The table below lists 14 crystals that contain oxygen. For each crystal it gives the volume per atom and effective electron mass. All values were calculated with PBE+U in SIESTA.

```
crystal             volume per atom (Å³)  electron mass (mₑ)
CdNiO2 (R-3m)                       11.5               0.176
GeSnO4 (F-43m)                      26.1               0.233
ZrTiPb2O6 (Amm2)                    14.0               0.307
Ba2TiSnO6 (Amm2)                    14.2               0.313
Zr2HfPb3O9 (Amm2)                   14.9               0.334
TaSbO5 (C2/m)                       14.4               0.396
Ba3HfO5 (I4/mcm)                    19.2               0.397
Ba2TiPbO6 (P4mm)                    15.3               0.438
SrCaHf2O6 (P4/mmm)                  14.0               0.492
LaAl2Cu3O6 (C2/m)                   12.7               0.544
La2YCu3O6 (C2/m)                    17.6               0.759
Na4VInO6 (Cm)                       15.7               0.870
TiO2 (Fd-3m)                        25.5               1.136
VCdAsO6 (P-1)                       12.3               2.176
```

Does the effective electron mass depend on the volume per atom here? The table gives no clear sign of it. Which crystal has the largest volume per atom? The answer is GeSnO4, with 26.1 Å³. The smallest volume per atom is found for CdNiO2, with 11.5 Å³.

Keep one limit in mind. These calculations do not show whether all of these crystals can be made. Some are known only on paper.